This table reports calculated mean nearest-neighbour distance and surface energy for 15 films that contain chromium. The calculations used PET-OMat-S in UPET.

| crystal | crystal structure | film | mean nearest-neighbour distance (Å) | surface energy (J/m²) |
|---|---|---|---|---|
| NaCr2S4(110) | P2/m | 6.0 Å | 2.3275 | 0.40 |
| CrAgSe2(11-20) | R3m | 7.5 Å | 2.4765 | 0.41 |
| CaCrO4(110) | I4_1/amd | 13.0 Å | 1.7784 | 0.41 |
| VCrO4(110) | Cmcm | 4.6 Å | 1.8211 | 0.43 |
| Ti2CrN3(010) | Immm | 8.3 Å | 2.0410 | 0.85 |
| CrMoSi2(001) | P2_1 | 14.1 Å | 2.4033 | 2.13 |
| Cr3Si(110) | Fm-3m | 4.0 Å | 2.4154 | 2.30 |
| TiCrP(10-10) | P-62m | 16.5 Å | 2.3941 | 2.36 |
| CrFe2(001) | Fmmm | 11.8 Å | 2.4319 | 2.55 |
| CrB2(11-20) | P6/mmm | 5.9 Å | 1.8677 | 2.59 |
| Cr2AlC(11-20) | P6_3/mmc | 5.7 Å | 2.0935 | 2.60 |
| CrMoCN(11-20) | P-6m2 | 4.2 Å | 1.9694 | 2.61 |
| CrCo2(001) | I4/mmm | 10.3 Å | 2.4262 | 2.68 |
| CrW4(0001) | R-3m | 9.0 Å | 2.5790 | 3.71 |
| CrB(001) | Cmcm | 11.6 Å | 1.9500 | 3.88 |

The lowest surface energy in the table is that of NaCr2S4(110) (0.40 J/m²), and the highest surface energy is that of CrB(001) (3.88 J/m²). Sorting the crystals by mean nearest-neighbour distance does not produce any clear ordering in surface energy.